Below are 15 films that contain oxygen. For each, the mean nearest-neighbour distance, band gap, surface energy and electron affinity were calculated with r2SCAN+D3(BJ), using the unnamed code.

| crystal | crystal structure | film | mean nearest-neighbour distance (Å) | band gap (eV) | surface energy (J/m²) | electron affinity (eV) |
|---|---|---|---|---|---|---|
| KClO3(11-20) | R3m | 8.6 Å | 1.751 | 5.82 | 0.27 | 0.901 |
| V2O5(100) | Pmmn | 7.1 Å | 1.662 | 2.21 | 0.66 | 5.711 |
| YTaO4(010) | P2/c | 5.5 Å | 1.937 | 5.31 | 0.94 | 2.660 |
| BaBiClO2(100) | Cmcm | 11.6 Å | 2.432 | 2.29 | 1.04 | 3.932 |
| Na2Be2O3(001) | P2_1/c | 4.9 Å | 1.762 | 3.60 | 1.14 | 1.320 |
| LaSO(110) | Cmce | 13.4 Å | 2.230 | 2.08 | 1.16 | 1.611 |
| AlCuO2(10-10) | P6_3/mmc | 7.4 Å | 1.843 | 1.68 | 1.42 | 3.080 |
| Sr2HfSnO6(100) | I4/m | 5.6 Å | 2.079 | 3.56 | 1.42 | 2.056 |
| ZrO2(101) | P4_2/nmc | 11.8 Å | 2.070 | 4.18 | 1.48 | 2.887 |
| Sr2SnO4(110) | Cmce | 10.4 Å | 2.136 | 2.74 | 1.54 | 2.573 |
| LiTaO3(11-20) | R3c | 10.3 Å | 1.886 | 4.02 | 1.65 | 3.238 |
| MgTiO3(11-20) | R3c | 7.6 Å | 1.872 | 3.47 | 1.82 | 3.807 |
| Rh2O3(0001) | R-3c | 18.7 Å | 2.000 | 0.73 | 1.87 | 4.361 |
| ScAlO3(11-20) | R3c | 10.2 Å | 1.890 | 4.48 | 1.96 | 2.450 |
| Al2O3(10-11) | R-3c | 7.9 Å | 1.764 | 4.63 | 2.68 | 3.015 |

At the top of the range lies Al2O3(10-11), with a surface energy of 2.68 J/m². At the bottom lies KClO3(11-20), with 0.27 J/m². Here the surface energy does not follow the electron affinity in any clear way. The mean surface energy is 2.02 J/m² among the 3 crystals that contain aluminium. It is 1.25 J/m² among all other entries.